**Calculated ionisation energy, electron affinity and minimum direct gap for single layers**

Below are calculated ionisation energy, electron affinity and minimum direct gap for 6 single layers. Method: r2SCAN+rVV10, program: VASP 6.6.1. All structures come from an earlier relaxation with PBE.

```
crystal    ionisation energy (eV)  electron affinity (eV)  minimum direct gap (eV)
ZrHfTiSe6                     5.7                    5.32                     0.84
ZrHfSnSe6                     6.2                    5.77                     0.86
BiSb3Se6                      5.8                    4.99                     1.12
MgPbO2                        4.7                    1.94                     2.91
AgPb4ClO4                     5.9                    2.74                     3.23
LiAlCl4                       8.0                    2.67                     5.40
```

The electron affinity runs from 1.94 eV for MgPbO2 up to 5.77 eV for ZrHfSnSe6. Minimum direct gap and electron affinity tend to move in opposite directions here. The crystals with a larger minimum direct gap mostly show a smaller electron affinity. Compare ZrHfSnSe6 and ZrHfTiSe6: ZrHfSnSe6 has a minimum direct gap of 0.86 eV and ZrHfTiSe6 one of 0.84 eV, so ZrHfSnSe6 has the larger minimum direct gap. Its electron affinity is larger, though: 5.77 eV for ZrHfSnSe6, 5.32 eV for ZrHfTiSe6. Averaged over the 3 crystals that contain selenium, the electron affinity is 5.36 eV. For the rest it is 2.45 eV.